Electron affinity and band gap for films with (001) faces that contain oxygen

For each of 16 films with (001) faces that contain oxygen, the file records the electron affinity and band gap as calculated with PBEsol using GPAW 26.7.0.

| crystal | crystal structure | film | electron affinity (eV) | band gap (eV) |
|---|---|---|---|---|
| TaFeO4(001) | P2_1/c | 5.1 Å | 5.72 | 0.23 |
| CrO2(001) | P4_2/mnm | 5.8 Å | 5.56 | 0.57 |
| In2O3(001) | C2/m | 19.8 Å | 5.79 | 0.77 |
| GeSnO4(001) | P2_1/c | 7.4 Å | 6.49 | 0.92 |
| SnO2(001) | Pbcn | 5.3 Å | 6.38 | 1.02 |
| TiO2(001) | I4_1/amd | 12.0 Å | 4.81 | 1.39 |
| Ba2SnO4(001) | I4/mmm | 6.6 Å | 1.32 | 2.37 |
| ZrTiO4(001) | P2/c | 7.6 Å | 3.72 | 2.46 |
| SiGeN2O(001) | P2_1 | 9.6 Å | 3.82 | 2.70 |
| MgSiO3(001) | C2/m | 11.0 Å | 3.40 | 2.75 |
| TiGeO4(001) | I4_1/a | 5.1 Å | 4.63 | 2.87 |
| Si5S2O8(001) | – | 9 Å, S at the surface | 3.64 | 3.13 |
| SiO2(001) | P4_12_12 | 5.2 Å | 4.63 | 3.30 |
| LaTaO4(001) | P2_1/c | 11.5 Å | 1.85 | 3.85 |
| LaNbO4(001) | I4_1/a | 5.8 Å | 2.64 | 4.16 |
| CaSO4(001) | Cmcm | 14.0 Å | 1.58 | 5.60 |

As a rule, though not without exception, a larger band gap is accompanied by a smaller electron affinity in this set. SiO2(001) and Ba2SnO4(001) go against this tendency. The band gap of SiO2(001) is larger (3.30 eV compared with 2.37 eV), but its electron affinity, at 4.63 eV, is larger than the 1.32 eV of Ba2SnO4(001).